Effective hole mass and minimum direct gap of crystals that contain antimony

The table lists the effective hole mass and minimum direct gap of 11 crystals that contain antimony, calculated with PBE in SIESTA 5.4.2.

```
crystal	hole mass (mₑ)	minimum direct gap (eV)
Ga3SbP2 (I-4m2)	0.1	0.3
MgSiSb2 (Pna2_1)	0.2	0.8
Al4Sb3As (Cm)	0.2	0.8
BiSbTe3 (Pmc2_1)	0.2	0.6
Al4SbAs2P (Cm)	0.2	1.0
K2AuSbCl6 (Fm-3m)	0.3	1.6
BiSbSe3 (Pmc2_1)	0.4	0.8
Li2ScSbS4 (C2/m)	0.6	1.5
TiZnSb2S6 (R3)	0.6	0.9
Cs3BiSbBr9 (P3m1)	1.5	2.3
LaMg2SbO6 (R-3)	2.2	3.0
```

The largest minimum direct gap in the table belongs to LaMg2SbO6, at 3.0 eV, and the smallest minimum direct gap to Ga3SbP2, at 0.3 eV. A larger effective hole mass generally goes with a larger minimum direct gap, although not in every case. BiSbSe3 and Al4SbAs2P run against this tendency. BiSbSe3 has the larger effective hole mass of the two (0.4 mₑ against 0.2 mₑ), yet its minimum direct gap is smaller (0.8 eV against 1.0 eV).